## Densities of crystals that contain platinum

Listed: densities of 13 crystals that contain platinum, computed with PBE in CP2K. Mean atomic masses are taken from the formulas, not from the calculations.

| crystal | structure | density (g/cm³) | mean atomic mass (u) |
|---|---|---|---|
| Pd3PtRu2Si3 | Amm2 | 10.19 | 88.97 |
| Co2NiPtSi8 | P2/m | 5.98 | 49.69 |
| CsK3Pt2C4 | P3m1 | 4.33 | 68.84 |
| PtO2 | rutile | 11.03 | 75.69 |
| ZrPd2PtGe2 | P2/m | 10.51 | 107.40 |
| Tl4Pt | Im-3m | 10.90 | 202.52 |
| Cu2Pt | antifluorite | 10.76 | 107.39 |
| LiGaAgPt | F-43m | 10.13 | 94.90 |
| Pt2SeS | P-6m2 | 11.50 | 125.30 |
| ZrNiPtSi2 | I-4m2 | 8.83 | 80.23 |
| NiCu8Pt3 | I-4m2 | 12.21 | 96.03 |
| CoPt3Si8 | Cmmm | 7.80 | 72.40 |
| NiPtSi | P6_3/mmc | 12.09 | 93.95 |

Where the mean atomic mass is higher, the density is usually higher as well. The trend is not followed by ZrPd2PtGe2 and NiPtSi. The mean atomic mass of ZrPd2PtGe2 is higher (107.40 u, against 93.95 u for NiPtSi), while the density of ZrPd2PtGe2, at 10.51 g/cm³, is lower than the 12.09 g/cm³ of NiPtSi. The lower density of ZrPd2PtGe2 despite its heavier atoms is due to the volume per atom, 17.0 Å³ against 12.9 Å³ for NiPtSi. Since density is mean atomic mass over volume per atom, the extra volume accounts for the difference. One more exception concerns Tl4Pt and NiCu8Pt3. The mean atomic mass is higher for Tl4Pt (202.52 u) than for NiCu8Pt3 (96.03 u), while the density of Tl4Pt (10.90 g/cm³) is lower than that of NiCu8Pt3 (12.21 g/cm³). Volume per atom: 30.8 Å³ for Tl4Pt, 13.1 Å³ for NiCu8Pt3. This accounts for the lower density of Tl4Pt, even though its atoms are heavier, because density is mean atomic mass divided by volume per atom. Of all entries, NiCu8Pt3 has the highest density (12.21 g/cm³) and CsK3Pt2C4 the lowest (4.33 g/cm³). Calculated volumes at the PBE level usually exceed measured ones slightly. The densities are therefore slightly underestimated.